Calculated values of estimated Vickers hardness and Poisson's ratio are reported here for 7 crystals that contain carbon. They were obtained with SevenNet 0.13.0 at the SevenNet-0 level.

| crystal | structure | estimated Vickers hardness (GPa) | Poisson's ratio |
|---|---|---|---|
| GeC7 | P-43m | 31.6 | 0.1713 |
| SiC | P3m1 | 18.4 | 0.2535 |
| SiC | zinc blende | 18.0 | 0.2572 |
| Ge3C5 | P-43m | 18.7 | 0.2957 |
| Si9C | I-4 | 5.9 | 0.3130 |
| Si3Ge3SnC | Cm | 3.9 | 0.3370 |
| Si2Sn2C | R3m | 2.3 | 0.3798 |

In most cases, a crystal whose Poisson's ratio is higher has an estimated Vickers hardness that is lower. Ge3C5 and SiC (P3m1) depart from this trend: Ge3C5 has the higher Poisson's ratio (0.2957 against 0.2535), yet its estimated Vickers hardness is higher (18.7 GPa against 18.4 GPa). Across the table, the Poisson's ratio is highest for Si2Sn2C (0.3798) and lowest for GeC7 (0.1713).